Here we have 9 crystals that contain cobalt. For each one, the maximum atomic spin moment and density of states near the Fermi level were calculated with PBEsol in the unnamed plane-wave code.

| crystal | structure | max. spin moment of an atom (μB) | DOS within 0.2 eV of the Fermi level (states/eV per atom) |
|---|---|---|---|
| ThCo2As2 | P4/nmm | 0.73 | 0.4 |
| CoRuSi2 | P2_1 | 0.59 | 0.6 |
| CoW7 | Cmmm | 1.34 | 0.7 |
| Co3Cu3Sn2 | R3m | 1.44 | 0.9 |
| Al2Co6C | P4/mmm | 1.07 | 1.0 |
| FeCo5 | P-6m2 | 2.14 | 1.0 |
| Co2Rh | P-3m1 | 1.71 | 1.0 |
| Th2CoAu3 | P-6m2 | 1.10 | 1.1 |
| FeCoNi6 | R-3m | 2.77 | 1.2 |

FeCoNi6 has the highest density of states near the Fermi level here, 1.2 states/eV per atom. ThCo2As2 has the lowest, 0.4 states/eV per atom. The density of states near the Fermi level and the maximum atomic spin moment tend to move together. A higher density of states near the Fermi level usually comes with a larger maximum atomic spin moment. There can be exceptions. Not every pair follows this. For Al2Co6C, the density of states near the Fermi level is 1.0 states/eV per atom, above the 0.7 states/eV per atom of CoW7. But the maximum atomic spin moment of Al2Co6C is 1.07 μB, which is smaller than the 1.34 μB of CoW7.